Here we compare 14 crystals that contain copper. We calculate their mean nearest-neighbour distance, maximum zone-centre phonon frequency without LO shift and minimum optical phonon frequency with PBEsol, using VASP 6.6.1.

```
crystal,structure,mean nearest-neighbour distance (Å),"max. phonon at Γ, no LO shift (cm⁻¹)",min. optical phonon at Γ (cm⁻¹)
CuMo,P4/mmm,2.5628,257,166.27
CuPtO2,R-3m,1.9464,613,150.13
Cu2AgPt,I-4m2,2.6584,217,134.20
NbAlCuPt,F-43m,2.6793,258,110.01
TaAlCuPt,F-43m,2.6792,257,109.59
Cu3Ir,Pmm2,2.5478,260,78.23
NaLu2CuO4,I-4m2,2.2010,481,74.92
SrCuSb,P6_3/mmc,2.8499,190,66.00
CuBiO2,P2_1/m,1.9099,634,65.29
LuCdCuAs2,P3m1,2.5860,229,58.71
CsTiCuN2,P-4m2,2.2184,529,55.84
CaCu2SiSeS3,Cm,2.2565,509,50.42
TlCuSe2,I-42d,2.4674,203,44.81
In3CuP2Te2,P-4m2,2.5546,304,42.28
```

Where the maximum zone-centre phonon frequency without LO shift is higher, the mean nearest-neighbour distance tends to be smaller. Compare NbAlCuPt and TlCuSe2. The maximum zone-centre phonon frequency without LO shift of NbAlCuPt is higher, 258 cm⁻¹ against 203 cm⁻¹, but its mean nearest-neighbour distance is larger: 2.6793 Å against 2.4674 Å.